What follows is a table of 19 crystals of space group R3m. For each, the Poisson's ratio, transverse speed of sound and minimum optical phonon frequency come from calculations with GFN1-xTB, carried out in tblite.

\begin{tabular}{lrrr}
\hline
crystal & Poisson's ratio & transverse speed of sound (km/s) & min. optical phonon at Γ (cm⁻¹) \\
\hline
B5P3N2 & 0.23 & 7.029 & 151 \\
B4SbAsP2 & 0.19 & 4.964 & 82 \\
Ge3C & 0.36 & 2.374 & 63 \\
Ga2AsP & 0.27 & 2.765 & 59 \\
Si7Ge3 & 0.27 & 3.748 & 50 \\
GaAlAs2 & 0.30 & 2.541 & 44 \\
Al7AsP6 & 0.27 & 3.832 & 44 \\
Al2Ga3As2P3 & 0.28 & 3.022 & 43 \\
Al4InP5 & 0.29 & 3.444 & 43 \\
AlIn2As2P5 & 0.34 & 2.015 & 36 \\
AlGa4As5 & 0.28 & 2.474 & 36 \\
AlIn4P5 & 0.33 & 2.523 & 35 \\
Al7As5P2 & 0.30 & 2.982 & 33 \\
AlGa4As4N & 0.31 & 2.399 & 33 \\
Ga7As5P2 & 0.27 & 2.634 & 31 \\
AlGa3TlAs5 & 0.30 & 2.061 & 21 \\
Si3Ge6Sn5 & 0.36 & 1.945 & 20 \\
In7As5P2 & 0.37 & 1.744 & 12 \\
Ga2In3As4P & 0.37 & 1.785 & 11 \\
\hline
\end{tabular}

There is a general tendency in the table for a higher minimum optical phonon frequency to go along with a higher transverse speed of sound. One exception is Ge3C. Its minimum optical phonon frequency of 63 cm⁻¹ is higher than the 33 cm⁻¹ of Al7As5P2, but its transverse speed of sound, at 2.374 km/s, is lower than that of Al7As5P2, at 2.982 km/s. In the series Al7As5P2 33 cm⁻¹, Ga7As5P2 31 cm⁻¹, In7As5P2 12 cm⁻¹, only one element changes, moving down a group of the periodic table, and the minimum optical phonon frequency falls at every step.